Below are calculated values of the maximum gap near the Fermi level and change in volume per atom for 10 point defects in crystals that contain sodium. The method is r2SCAN, and the program is the unnamed code.

| crystal | crystal structure | defect | max. gap near the Fermi level (eV) | change in volume (%) |
|---|---|---|---|---|
| Na2TaNbO6 | R3 | N-doped, cell of 30 atoms | 1.1 | 0.8 |
| KNaLi6Pb2O8 | P1 | Ag-doped, cell of 36 atoms | 1.4 | 2.8 |
| NaBiS2 | R-3m | As-doped, cell of 28 atoms | 1.5 | 0.7 |
| Na3AgO2 | Ibam | Mg-doped, cell of 24 atoms | 1.2 | 0.3 |
| Na2O | antifluorite | Mg-doped, cell of 48 atoms | 2.4 | 0.7 |
| Na2Ge3P3 | C2/m | Mg-doped, cell of 32 atoms | 1.0 | −1.0 |
| NaCrSe2 | R-3m | Sb-doped, cell of 28 atoms | 0.7 | 1.9 |
| NaLiAu2I2Br4 | P1 | 16.7% Se | 1.4 | −2.4 |
| Na3VO4 | I-42m | Hf-doped, +2.4% biaxial strain in the (001) plane, cell of 32 atoms | 4.1 | 2.8 |
| NaLiNb2O6 | R3 | N-doped, cell of 40 atoms | 1.4 | 0.5 |

No clear link between the change in volume per atom and the maximum gap near the Fermi level can be seen here.